Shear modulus and formation energy for a set of crystals that contain bismuth

For 11 crystals that contain bismuth, the table gives shear modulus and formation energy as calculated with MACE-MPA-0 in MACE 0.3.16.

| crystal | structure | shear modulus (GPa) | formation energy (eV/atom) |
|---|---|---|---|
| AlGa2Bi3 | I-4m2 | 17.74 | 0.028 |
| Al4GaBiAs4 | R3m | 27.39 | −0.340 |
| RbLiBi2O6 | R3 | 38.65 | −1.213 |
| KRu2BiO6 | P4/mmm | 56.96 | −1.207 |
| Sr4BiSb | Cmmm | 17.86 | −0.796 |
| Ba2PbBiO6 | C2/m | 31.91 | −1.924 |
| Au4PbBi | F-43m | 13.76 | −0.072 |
| BiSb | P2_1/m | 10.52 | 0.005 |
| Mg2In2HgBi | Pm | 5.67 | −0.067 |
| MgBi2O6 | Cmmm | 51.14 | −1.372 |
| AlGa3Bi3As | Pmm2 | 16.90 | −0.047 |

AlGa2Bi3 has the highest formation energy, 0.028 eV/atom, and Ba2PbBiO6 the lowest, −1.924 eV/atom. The shear modulus mostly falls as the formation energy rises: a higher formation energy tends to mean a lower shear modulus. Against this tendency, AlGa2Bi3 has a higher formation energy than Mg2In2HgBi (0.028 eV/atom against −0.067 eV/atom) and yet a higher shear modulus (17.74 GPa against 5.67 GPa).